# The ionisation energy and minimum direct gap of films that contain bromine

For 14 films that contain bromine we tabulate the ionisation energy and minimum direct gap. These are computed results, obtained with PBE using GPAW. Note for reference: the atomic positions and cells were relaxed with PBEsol before these calculations were run.

```
crystal	crystal structure	film	ionisation energy (eV)	minimum direct gap (eV)
SrCaPBr(110)	–	9 Å, Ca at the surface	3.29	0.626
RbTiPBr2(11-20)	P-6m2	6.3 Å	4.40	1.476
Cu2BrCl(010)	Pmc2_1	19.9 Å	5.00	0.868
LiCuBr2(100)	Pmn2_1	8.0 Å	5.11	2.135
Ge4Br(111)	–	13 Å, H-capped, Br at the surface	5.41	0.239
KTlBr2(11-20)	P-3m1	9.0 Å	5.43	3.172
Ag2BrCl(11-20)	R-3m	7.9 Å	5.60	1.045
Ag2IBr(11-20)	R3m	8.9 Å	5.86	1.763
Cs2TiBr2Cl4(110)	Imm2	18.0 Å	6.07	1.793
LiAg2BrCl2(11-20)	P3m1	3.8 Å	6.13	2.680
NaBr(110)	rock salt	4.2 Å	6.19	3.908
CdBiBrO2(010)	P2_1/m	8.4 Å	6.28	2.909
Li2BrCl(11-20)	P3m1	4.0 Å	7.46	5.637
CsBrF6(11-20)	R-3	11.9 Å	8.21	3.883
```

For the ionisation energy, the extremes are CsBrF6(11-20) (8.21 eV) and SrCaPBr(110) (3.29 eV), the former being the highest and the latter the lowest. There is a tendency, rather than a strict rule, for a higher ionisation energy to accompany a larger minimum direct gap. Compare Ge4Br(111) with RbTiPBr2(11-20). The ionisation energy is 5.41 eV for Ge4Br(111) and 4.40 eV for RbTiPBr2(11-20), so Ge4Br(111) has the higher ionisation energy, but its minimum direct gap is smaller: 0.239 eV against 1.476 eV.